Zirconium vacancies and their calculated maximum atomic spin moment and defect formation energy

Each of the 10 zirconium vacancies in the table was calculated with PBEsol using VASP 6.6.1, and the columns give their maximum atomic spin moment and defect formation energy.

```
crystal    crystal structure                                                               defect  max. spin moment of an atom (μB)  defect formation energy (eV)
Zr4CrN5                 Immm                           Zr vacancy (site 2 of 2), cell of 29 atoms                              2.49                          4.08
ZrV                CsCl type                                         Zr vacancy, cell of 31 atoms                              1.93                          3.25
ZrVAl6                P4/mmm                                         Zr vacancy, cell of 31 atoms                              1.32                          1.93
Zr3Hf2VN6                 C2                           Zr vacancy (site 1 of 3), cell of 35 atoms                              1.25                          3.14
ZrTiO4                 I-4m2  Zr vacancy, −1% biaxial strain in the (001) plane, cell of 29 atoms                              0.85                         16.37
ZrO2                  P2_1/c                                         Zr vacancy, cell of 23 atoms                              0.65                         16.69
Zr3HfO8                 Amm2                           Zr vacancy (site 1 of 2), cell of 23 atoms                              0.57                         16.49
ZrHfO4                 P-4m2                                         Zr vacancy, cell of 47 atoms                              0.51                         16.50
Zr3GeO8                I-42m                           Zr vacancy (8-fold site), cell of 47 atoms                              0.41                         17.30
Zr2SN2              P6_3/mmc                                         Zr vacancy, cell of 39 atoms                              0.32                         11.54
```

If the crystals are compared in pairs, the one with the larger maximum atomic spin moment mostly has the lower defect formation energy. The Zr vacancy in ZrO2 and the Zr vacancy in Zr2SN2 go against this trend. The Zr vacancy in ZrO2 has the larger maximum atomic spin moment of the two (0.65 μB against 0.32 μB), yet its defect formation energy, 16.69 eV, is higher than that of the Zr vacancy in Zr2SN2, 11.54 eV. Of the crystals listed, the Zr vacancy in Zr4CrN5 has the largest maximum atomic spin moment, 2.49 μB, and the Zr vacancy in Zr2SN2 the smallest, 0.32 μB.

The defects considered here are neutral, and their energies refer to atoms exchanged with the pure elements.